**Calculated work function and surface energy for films that contain aluminium**

The table holds the work function and surface energy of 9 films that contain aluminium. All values are my own calculations with PBEsol, run in the unnamed code.

| crystal | crystal structure | film | work function (eV) | surface energy (J/m²) |
|---|---|---|---|---|
| Sc5AlN6(100) | C2/m | 19.9 Å | 3.4 | 1.23 |
| EuAl2GaAs(11-20) | P3m1 | 4.2 Å | 3.7 | 0.84 |
| Al2CuAg(110) | Pmmm | 4.1 Å | 4.4 | 1.13 |
| Sc4AlN5(100) | C2/m | 18.0 Å | 3.2 | 3.61 |
| AlCo2Cu(001) | C2/c | 6.2 Å | 4.8 | 1.80 |
| Al4CuPt(11-20) | R-3m | 6.2 Å | 4.5 | 1.50 |
| NbAl5Ni2(100) | I4/mmm | 9.8 Å | 4.5 | 1.87 |
| ThAlRh(10-10) | P-62m | 6.1 Å | 2.9 | 1.63 |
| Ta2AlC(11-20) | P6_3/mmc | 7.7 Å | 3.8 | 3.14 |

There is no clear tendency linking the surface energy to the work function among these crystals. The surface energy ranges from 0.84 J/m² for EuAl2GaAs(11-20) to 3.61 J/m² for Sc4AlN5(100).